Calculations with MACE-MPA-0 in MACE 0.3.16 were carried out for 8 boron-doped crystals. The table gives the resulting change in volume per atom, distance to the site's neighbours and substitution energy.

```
crystal	crystal structure	defect	change in volume (%)	mean distance to neighbours (Å)	substitution energy (eV)
Si2N2O	Cmc2_1	B-doped, cell of 30 atoms	-3.373	1.57	1.603
ZnAg2GeSe4	I-4	B-doped, cell of 40 atoms	-2.631	2.11	0.998
Nb2CN	P-6m2	B-doped, cell of 48 atoms	0.362	2.29	0.474
Zr3O	R-3c	B-doped, cell of 32 atoms	0.536	2.34	4.987
Ta4NbC4	I4/m	B-doped, cell of 36 atoms	0.598	2.24	0.277
HfC	rock salt	B-doped, cell of 32 atoms	0.923	2.37	1.553
Zr2Hf2CN3	R-3m	B-doped, cell of 32 atoms	1.187	2.33	2.287
Hf3CN2	P-3m1	B-doped, cell of 24 atoms	1.353	2.30	2.252
```

B-doped HfC shows the largest distance to the site's neighbours, 2.37 Å, whereas B-doped Si2N2O shows the smallest, 1.57 Å. In most cases, a crystal with a larger change in volume per atom also has a larger distance to the site's neighbours.

B-doped Hf3CN2 and B-doped Zr3O run against this tendency. B-doped Hf3CN2 has the larger change in volume per atom of the two (1.353 % against 0.536 %), yet its distance to the site's neighbours is smaller (2.30 Å against 2.34 Å). For the 5 entries that contain carbon, the distance to the site's neighbours averages 2.31 Å. The remaining entries average 2.01 Å. For the defect energies, the defects are neutral and atoms are exchanged with the pure elements.